Calculated volume per atom, density of states near the Fermi level and density for crystals of space group C2/m that contain copper

Here 14 crystals of space group C2/m that contain copper appear with their volume per atom, density of states near the Fermi level and density, each computed with PBEsol using VASP.

| crystal | volume per atom (Å³) | DOS within 0.2 eV of the Fermi level (states/eV per atom) | density (g/cm³) |
|---|---|---|---|
| Ni2CuRu2 | 11.890 | 1.16 | 10.700 |
| Co2Cu2Ag | 12.121 | 0.95 | 9.667 |
| TaCu | 14.904 | 0.75 | 13.620 |
| NiCu2Pt | 12.113 | 0.61 | 13.053 |
| MgCuS2 | 16.893 | 0.42 | 3.735 |
| Cu3BiTe4 | 23.800 | 0.41 | 7.936 |
| Mg3CuO4 | 9.344 | 0.40 | 4.453 |
| Al7Cu | 15.448 | 0.38 | 3.392 |
| Cu3Pt | 12.422 | 0.36 | 12.891 |
| AlCo2CuO4 | 9.864 | 0.34 | 5.732 |
| Al5NiCu2Rh2 | 13.715 | 0.31 | 6.374 |
| Al3Cu4 | 12.799 | 0.25 | 6.211 |
| Al3Cu3Ag2 | 14.121 | 0.22 | 7.163 |
| FeCuB8 | 7.703 | 0.21 | 4.438 |

Knowing the volume per atom tells us little about the density of states near the Fermi level here. Nearly equal volumes per atom, 11.890 Å³ for Ni2CuRu2 and 12.113 Å³ for NiCu2Pt, come with densities of states near the Fermi level that differ clearly, 1.16 states/eV per atom and 0.61 states/eV per atom.